### Computed maximum shift of a host atom, defect formation energy, outward shift of the neighbours and gap between filled and empty levels for point defects in crystals that contain arsenic

Below are 6 point defects in crystals that contain arsenic. The maximum shift of a host atom, defect formation energy, outward shift of the neighbours and gap between filled and empty levels in the table come from r2SCAN calculations run in VASP 6.6.1.

| crystal | crystal structure | defect | max. shift of a host atom (Å) | defect formation energy (eV) | mean outward shift of neighbours (Å) | gap between filled and empty levels (eV) |
|---|---|---|---|---|---|---|
| Ga5As3P2 | Imm2 | As-on-P antisite, cell of 30 atoms | 0.07 | 0.121 | 0.1 | 1.392 |
| Al4Ga4As3P5 | Cm | As-on-P antisite (site 1 of 5), cell of 32 atoms | 0.08 | 0.159 | 0.1 | 1.567 |
| AlGaInSb2As | Pm | As-on-Sb antisite (site 2 of 4), cell of 24 atoms | 0.15 | -0.464 | -0.1 | 0.000 |
| CaAgAs | P-62m | As vacancy (next to 6 Ag and 3 Ca), cell of 26 atoms | 0.15 | 2.546 | -0.1 | 0.000 |
| In4AsP3 | I-42m | As vacancy, cell of 31 atoms | 0.23 | 3.063 | -0.2 | 0.000 |
| BaSrCd4As4 | P-3m1 | Ba-on-Cd antisite (site 1 of 2), cell of 30 atoms | 0.26 | -0.271 | 0.2 | 0.758 |

Averaged over the 3 entries that contain gallium, the gap between filled and empty levels is 0.986 eV. The remaining crystals average 0.253 eV. There is a tendency for the gap between filled and empty levels to be larger where the outward shift of the neighbours is larger. Compare the Ba-on-Cd antisite in BaSrCd4As4 with the As-on-P antisite in Al4Ga4As3P5: at 0.2 Å against 0.1 Å, the outward shift of the neighbours of the Ba-on-Cd antisite in BaSrCd4As4 is larger, while its gap between filled and empty levels of 0.758 eV is smaller than the 1.567 eV of the As-on-P antisite in Al4Ga4As3P5.